Shear modulus, formation energy, minimum optical phonon frequency and bulk modulus across crystals that contain niobium

For 8 crystals that contain niobium the shear modulus, formation energy, minimum optical phonon frequency and bulk modulus were computed with MACE-MPA-0, using MACE, and the results are listed below.

```
crystal     structure  shear modulus (GPa)  formation energy (eV/atom)  min. optical phonon at Γ (cm⁻¹)  bulk modulus (GPa)
TiNbCo6         P-6m2                 78.3                      -0.176                            100.8                 205
Ca2NbAlO6      P4/mmm                 92.7                      -3.025                            -72.2                 180
Ta2Nb4C3           Cm                 98.5                      -0.565                            114.8                 250
TiTa2NbSi8       Pmm2                 99.4                      -0.432                             58.0                 166
Nb2NiPtSi2     P2_1/m                101.4                      -0.781                             95.4                 239
ScNbC2           R-3m                144.4                      -0.639                            171.5                 218
TaNbCrC3         P3m1                166.7                      -0.358                             97.6                 308
Ta3Nb2N5           Cm                172.5                      -1.095                            128.5                 410
```

Of all the entries, Ta3Nb2N5 comes out with the highest bulk modulus (410 GPa) and TiTa2NbSi8 with the lowest (166 GPa). The shear modulus and the bulk modulus broadly move together here. A higher shear modulus usually means a higher bulk modulus, though not in every case.

An example that does not fit is TiTa2NbSi8 against TiNbCo6: 99.4 GPa against 78.3 GPa in shear modulus, but 166 GPa against 205 GPa in bulk modulus, so the bulk modulus of TiTa2NbSi8 is lower. Among the crystals, 4 contain tantalum. Their average bulk modulus is 284 GPa, against 210 GPa for the rest of the table. If you see a negative number among the phonon frequencies, read it as an imaginary frequency. That tells you the structure is not stable as it stands. These calculations do not show which of the crystals can be made in practice, and some are known only on paper.